For 18 point defects in crystals that contain sulfur, the table gives the outward shift of the neighbours and defect formation energy obtained from PBEsol calculations in the unnamed code.

| crystal | crystal structure | defect | mean outward shift of neighbours (Å) | defect formation energy (eV) |
|---|---|---|---|---|
| Ba2CuHgS4 | P4/mmm | Cu vacancy, cell of 31 atoms | 0.1 | 0.806 |
| Zn4TeSe2S | I-42m | Se-on-S antisite, cell of 32 atoms | 0.1 | 0.313 |
| Ge2TeS | Cm | Ge-on-Te antisite, −2% biaxial strain in the (100) plane, cell of 36 atoms | −0.2 | 1.231 |
| GaInS2 | – | S vacancy (next to 3 In), sheet, cell of 35 atoms | −0.2 | 1.755 |
| ZnCd6Se3S4 | R3m | Cd vacancy (site 4 of 6), cell of 41 atoms | −0.1 | 3.861 |
| NiS | R3m | S vacancy, cell of 29 atoms | 0.1 | 1.001 |
| Re3MoTe4S4 | R3m | Mo-on-Te antisite (next to 3 Re), cell of 48 atoms | 0.0 | 3.266 |
| In2Cu2SeS3 | C2 | Se-on-S antisite (site 1 of 2), cell of 32 atoms | 0.1 | 0.279 |
| Sn4Pb2Se3S3 | Pm | Sn-on-Pb antisite (next to 4 S and 2 Se), cell of 24 atoms | −0.1 | 0.164 |
| CsLaS2 | R-3m | S vacancy, +2% biaxial strain in the (0001) plane, cell of 27 atoms | 0.2 | 4.566 |
| Zn3HgS4 | P-4m2 | Hg-on-Zn antisite (site 1 of 2), +1.2% biaxial strain in the (001) plane, cell of 32 atoms | 0.2 | 1.344 |
| TiS2 | – | S vacancy, sheet, cell of 47 atoms | 0.4 | −0.527 |
| Re3SnTe4S4 | R3m | Sn-on-Te antisite (next to 2 Re and 1 Sn), cell of 24 atoms | 0.0 | 0.820 |
| AlGaS3 | R3c | S-on-Al antisite, cell of 40 atoms | 0.1 | 4.957 |
| Hf2Te3S3 | – | Te-on-S antisite (site 3 of 3), sheet, cell of 32 atoms | 0.1 | 0.900 |
| HfWTe3S | – | W vacancy, sheet, cell of 35 atoms | 0.0 | 2.097 |
| Zn2SeS | P3m1 | Zn vacancy (next to 1 S and 3 Se), cell of 35 atoms | −0.2 | 3.237 |
| Zn6TeSeS4 | P3m1 | Te-on-Zn antisite (site 4 of 6), cell of 36 atoms | 0.3 | 3.354 |

Among these crystals, the S-on-Al antisite in AlGaS3 has the highest defect formation energy, at 4.957 eV, while the S vacancy in TiS2 has the lowest, at −0.527 eV. The outward shift of the neighbours gives no clear indication of the defect formation energy here.